Debye temperature and elastic constant C12 across crystals of space group P4/mmm, computed values

For 10 crystals of space group P4/mmm we computed the Debye temperature and elastic constant C12 with MACE-MPA-0 in MACE, and the results are collected in the table.

\begin{tabular}{lrr}
\hline
crystal & elastic Debye temperature (K) & C12 (GPa) \\
\hline
TiNiSi4 & 563.97 & 75 \\
Ba2Zr3SnO9 & 413.36 & 96 \\
Sr3Ti2NbO9 & 611.55 & 97 \\
Ca2SnPBr3 & 219.18 & 14 \\
TiAl2Ru3 & 525.62 & 123 \\
LiMgH2 & 650.16 & 24 \\
ZrHf3N4 & 474.35 & 225 \\
ZrTiPb2O6 & 439.90 & 123 \\
Cs2YAuI6 & 110.93 & 10 \\
MnCoNi6 & 505.37 & 153 \\
\hline
\end{tabular}

ZrHf3N4 has the highest elastic constant C12 in the table, at 225 GPa, and Cs2YAuI6 has the lowest elastic constant C12, at 10 GPa. Taken side by side, the elastic constant C12 and the Debye temperature of these crystals scatter without a clear pattern. For the 3 crystals that contain zirconium, the elastic constant C12 averages 148 GPa, compared with 71 GPa for all the others.